# Calculated mean nearest-neighbour distance, electron affinity and energy above the bulk of sheets that contain selenium

For this report, the mean nearest-neighbour distance, electron affinity and energy above the bulk of 18 sheets that contain selenium were calculated with r2SCAN+D3(BJ) using VASP, and the results are collected in the following table.

| crystal | form | mean nearest-neighbour distance (Å) | electron affinity (eV) | energy above the bulk (J/m²) |
|---|---|---|---|---|
| GeAsSe | single layer | 2.390 | 3.67 | 0.30 |
| PtSeS | single layer | 2.424 | 4.45 | 0.41 |
| W2SeS3 | 2 layers | 2.424 | 3.67 | 0.48 |
| AlSe | 5 layers | 2.448 | 3.47 | 0.24 |
| ZrSe3 | single layer | 2.539 | 4.76 | 0.36 |
| GaIn5Se4S2 | 2 layers | 2.550 | 4.48 | 0.26 |
| Hf4Se3S5 | single layer | 2.563 | 5.02 | 0.32 |
| HfSnSe2S2 | 2 layers | 2.597 | 6.24 | 0.31 |
| ZrHf2TiSe8 | single layer | 2.615 | 5.24 | 0.35 |
| ZrHf2Se5S | single layer | 2.622 | 5.00 | 0.33 |
| SnSeS | single layer | 2.624 | 5.17 | 0.29 |
| Sn2Se3S | single layer | 2.641 | 5.20 | 0.29 |
| GeSn3Se8 | single layer | 2.646 | 5.45 | 0.30 |
| HfSn2Se5S | single layer | 2.652 | 5.53 | 0.29 |
| HfTeSe | 3 layers | 2.736 | 4.80 | 0.35 |
| BiSb3Se6 | 2 layers | 2.792 | 4.90 | 0.32 |
| BiSb3Te2Se4 | single layer | 2.813 | 4.63 | 0.32 |
| BiSb3Te3Se3 | single layer | 2.884 | 4.52 | 0.33 |

There is no clear link between the energy above the bulk and the electron affinity in the data collected here. The energy above the bulk ranges from 0.24 J/m² for AlSe, which has the lowest energy above the bulk, up to 0.48 J/m² for W2SeS3, which has the highest energy above the bulk.